This covers 17 lead-doped crystals. For each one the table gives change in volume per atom, distance to the site's neighbours and substitution energy, calculated with PET-OMat-S in UPET.

```
crystal      crystal structure                      defect  change in volume (%)  mean distance to neighbours (Å)  substitution energy (eV)
MgIn2                   I4/mmm  Pb-doped, cell of 27 atoms                  2.30                           3.3138                     0.359
AlAgTe2                  I-42d  Pb-doped, cell of 32 atoms                  2.83                           3.1266                     0.810
Li2MgBi                 P4/mmm  Pb-doped, cell of 32 atoms                 −0.23                           3.1005                     0.485
SmCu4Ag                  F-43m  Pb-doped, cell of 24 atoms                  1.83                           3.0849                    −0.071
AlGa2In2Sb5               Imm2  Pb-doped, cell of 30 atoms                  2.55                           2.9826                     0.776
GaCu2Bi                  P-6m2  Pb-doped, cell of 32 atoms                 −0.12                           2.7616                     0.052
BaPtSb                   P-6m2  Pb-doped, cell of 24 atoms                  0.85                           2.7568                     1.116
AlGa3As2P2                  Cm  Pb-doped, cell of 32 atoms                  2.33                           2.6952                     1.645
BaF2                  fluorite  Pb-doped, cell of 24 atoms                 −1.65                           2.6458                     4.462
SiGe                     P-3m1  Pb-doped, cell of 32 atoms                  2.13                           2.6018                     1.289
Ti4Bi2O11                 C2/m  Pb-doped, cell of 34 atoms                  0.67                           2.5454                     0.798
NaF                  rock salt  Pb-doped, cell of 32 atoms                  5.63                           2.5307                     4.188
In2Ge2O7                  C2/m  Pb-doped, cell of 33 atoms                  1.73                           2.4070                     1.837
AlGaIn2O6                   R3  Pb-doped, cell of 40 atoms                  6.34                           2.3073                     6.386
AlGaO3                     R3c  Pb-doped, cell of 40 atoms                  3.22                           2.3023                     4.352
In2CdO4                 spinel  Pb-doped, cell of 28 atoms                  1.96                           2.3007                     2.058
Al2GaInO6                   Cm  Pb-doped, cell of 40 atoms                  1.55                           2.2784                     2.838
```

There is a rough inverse trend. A higher substitution energy mostly comes with a smaller distance to the site's neighbours. It doesn't hold for every pair. Pb-doped AlAgTe2 has a substitution energy of 0.810 eV and Pb-doped GaCu2Bi one of 0.052 eV. Still, the distance to the site's neighbours of Pb-doped AlAgTe2 (3.1266 Å) is larger than that of Pb-doped GaCu2Bi (2.7616 Å). Pb-doped BaF2 does not follow the tendency either, compared with Pb-doped In2Ge2O7. Its substitution energy is higher, at 4.462 eV against 1.837 eV. Its distance to the site's neighbours is larger, though, at 2.6458 Å against 2.4070 Å. Of all these crystals, Pb-doped AlGaIn2O6 has the highest substitution energy and Pb-doped SmCu4Ag the lowest. The values are 6.386 eV and −0.071 eV. Of these crystals, 3 contain bismuth. Their mean substitution energy is 0.445 eV, against 2.289 eV for the rest.

These are neutral defects. Their energies count atoms as exchanged with the pure elements.